The elastic constant C12, elastic constant C13 and Poisson's ratio of crystals of space group P3m1

For 10 crystals of space group P3m1, the table gives the elastic constant C12, elastic constant C13 and Poisson's ratio as calculated with MACE-MPA-0. The calculations were run in MACE 0.3.16.

```
crystal       C12 (GPa)  C13 (GPa)  Poisson's ratio
Ga4In4Sb3As5         38      27.16             0.30
AlIn2Bi3             26      23.63             0.35
NiAuPdSn             87      66.22             0.42
TaNb3SiC3           176     199.45             0.29
Ge11Sn               45      38.82             0.28
BaZn2AsP             32      38.84             0.29
MgCd2Co3O6          102      90.64             0.40
ZrTiCrN3            161     173.04             0.29
Si5SnPbC5            85      22.50             0.32
Ni7Si2Ge2           181      86.96             0.36
```

Across most of the table, the crystals with a higher elastic constant C12 are also the ones with a higher elastic constant C13. One exception is Si5SnPbC5 compared with BaZn2AsP: its elastic constant C12 is higher, 85 GPa against 32 GPa, but its elastic constant C13 of 22.50 GPa is lower than the 38.84 GPa of BaZn2AsP. If only the 3 crystals that contain silicon are considered, the mean elastic constant C12 is 147 GPa. The remaining crystals give a mean of 70 GPa. The two ends of the elastic constant C12 column are Ni7Si2Ge2, whose value of 181 GPa is the highest, and AlIn2Bi3, whose value of 26 GPa is the lowest.